The mean nearest-neighbour distance, band gap and work function of films with (100) faces that contain arsenic

The table below lists the mean nearest-neighbour distance, band gap and work function of 17 films with (100) faces that contain arsenic, all calculated with PBE in GPAW 26.7.0.

<table>
<tr><th>crystal</th><th>crystal structure</th><th>film</th><th>mean nearest-neighbour distance (Å)</th><th>band gap (eV)</th><th>work function (eV)</th></tr>
<tr><td>NbAs2(100)</td><td>C2/m</td><td>16.4 Å</td><td>2.6340</td><td>0.000</td><td>4.72</td></tr>
<tr><td>BaPd2As2(100)</td><td>I4/mmm</td><td>6.8 Å</td><td>2.6877</td><td>0.000</td><td>3.72</td></tr>
<tr><td>SrPd2As2(100)</td><td>P4/nmm</td><td>4.5 Å</td><td>2.6211</td><td>0.000</td><td>3.92</td></tr>
<tr><td>NbSiAs(100)</td><td>P4/nmm</td><td>7.0 Å</td><td>2.5787</td><td>0.000</td><td>4.44</td></tr>
<tr><td>NbAsP(100)</td><td>C2/m</td><td>8.0 Å</td><td>2.5708</td><td>0.000</td><td>4.54</td></tr>
<tr><td>Mn3AsP2(100)</td><td>–</td><td>8 Å, As at the surface</td><td>2.3451</td><td>0.000</td><td>4.83</td></tr>
<tr><td>LaIr2As2(100)</td><td>P4/nmm</td><td>8.7 Å</td><td>2.5917</td><td>0.000</td><td>3.96</td></tr>
<tr><td>CoAsP(100)</td><td>P2_1</td><td>15.6 Å</td><td>2.2588</td><td>0.000</td><td>4.97</td></tr>
<tr><td>SrCoAgAs2(100)</td><td>P4/nmm</td><td>4.4 Å</td><td>2.5512</td><td>0.000</td><td>3.21</td></tr>
<tr><td>TaAsP(100)</td><td>C2/m</td><td>4.0 Å</td><td>2.5193</td><td>0.000</td><td>5.14</td></tr>
<tr><td>GeAs(100)</td><td>I4mm</td><td>16.8 Å</td><td>2.5215</td><td>0.000</td><td>4.79</td></tr>
<tr><td>Ca2As(100)</td><td>I4/mmm</td><td>6.9 Å</td><td>3.0294</td><td>0.000</td><td>2.90</td></tr>
<tr><td>In2BiAs(100)</td><td>–</td><td>10 Å, As at the surface</td><td>2.8492</td><td>0.000</td><td>4.24</td></tr>
<tr><td>LiFeAs(100)</td><td>P4/nmm</td><td>3.8 Å</td><td>2.4357</td><td>0.000</td><td>4.14</td></tr>
<tr><td>Sr2LaTaAs4(100)</td><td>C2/m</td><td>14.3 Å</td><td>2.8029</td><td>0.000</td><td>1.78</td></tr>
<tr><td>Nb2AsP(100)</td><td>Imm2</td><td>6.8 Å</td><td>2.4874</td><td>0.000</td><td>4.58</td></tr>
<tr><td>Fe2As(100)</td><td>P4/nmm</td><td>5.5 Å</td><td>2.4499</td><td>0.000</td><td>4.53</td></tr>
</table>

The data suggest that the work function tends to decrease as the mean nearest-neighbour distance increases, even if not every crystal follows this. NbAs2(100) and LiFeAs(100) are a case where the tendency fails, since NbAs2(100) has the larger mean nearest-neighbour distance (2.6340 Å compared with 2.4357 Å) but a work function that is larger (4.72 eV compared with 4.14 eV). Although the mean nearest-neighbour distance of SrCoAgAs2(100) (2.5512 Å) is very close to that of GeAs(100) (2.5215 Å), the work function is quite different: 3.21 eV against 4.79 eV.